Here are the work function and density of states near the Fermi level for 12 films that contain platinum. All values were calculated with AM05, using SIESTA 5.4.2. The crystal structures were relaxed beforehand with a different method, PBE.

| crystal | crystal structure | film | work function (eV) | DOS within 0.2 eV of the Fermi level (states/eV per atom) |
|---|---|---|---|---|
| Fe2Ni2Pt(001) | – | 13 Å, Pt at the surface | 4.80 | 1.0 |
| NiPtSiGe(100) | P2_1 | 9.7 Å | 4.61 | 0.5 |
| ScPt3(111) | Cu3Au type | 4.6 Å | 4.61 | 1.1 |
| Cu3AgPt(11-20) | R3m | 4.1 Å | 4.35 | 0.6 |
| GaIn5Pt3(100) | I-4m2 | 6.8 Å | 4.13 | 0.5 |
| Ti4PtSi3(001) | – | 10 Å, Pt at the surface | 3.95 | 0.9 |
| Al6Co2Cu4Pt3(001) | – | 13 Å, Co at the surface | 3.93 | 0.7 |
| Al6Ni2Cu4Pt3(001) | – | 13 Å, Ni at the surface | 3.91 | 0.3 |
| Al2Cu2Pt(001) | – | 13 Å, Cu at the surface | 3.53 | 0.3 |
| Li2Ga4PtRh(10-10) | R-3m | 3.8 Å | 3.41 | 0.6 |
| Al6Cu4Ag2Pt3(001) | – | 13 Å, Ag at the surface | 3.31 | 0.3 |
| SrPtSi(001) | P2_13 | 13.1 Å | 2.86 | 0.4 |

Crystals with a larger work function mostly have a higher density of states near the Fermi level as well. NiPtSiGe(100) and Ti4PtSi3(001) go against this. The work function of NiPtSiGe(100) is larger (4.61 eV against 3.95 eV), but its density of states near the Fermi level is lower than that of Ti4PtSi3(001) (0.5 states/eV per atom against 0.9 states/eV per atom). The same happens with GaIn5Pt3(100) and Al6Co2Cu4Pt3(001). Although GaIn5Pt3(100) has a larger work function than Al6Co2Cu4Pt3(001) (4.13 eV versus 3.93 eV), it has a density of states near the Fermi level of 0.5 states/eV per atom, which is lower than the 0.7 states/eV per atom found for Al6Co2Cu4Pt3(001).